### Formation energy and lattice parameter a of crystals of the CsCl type

The values in this table were calculated, not taken from elsewhere: formation energy and lattice parameter a for 8 crystals of the CsCl type, from r2SCAN runs in GPAW.

```
crystal,formation energy (eV/atom),a (Å)
AuPt,0.124,3.22
SrCd,-0.339,4.03
SnPb,0.158,3.87
CuAu,-0.046,3.09
RbI,-1.836,4.43
KI,-1.781,4.29
LiIn,-0.337,3.37
CsI,-1.916,4.61
```

The lowest formation energy belonged to CsI (-1.916 eV/atom) and the highest formation energy to SnPb (0.158 eV/atom). There was a general tendency for a higher formation energy to go with a smaller lattice parameter a. One exception was SnPb: its formation energy was higher than that of CuAu (0.158 eV/atom against -0.046 eV/atom), yet its lattice parameter a was larger (3.87 Å against 3.09 Å). With only one element replaced by the next one down its group, the formation energy went down each time (KI -1.781 eV/atom, RbI -1.836 eV/atom, CsI -1.916 eV/atom).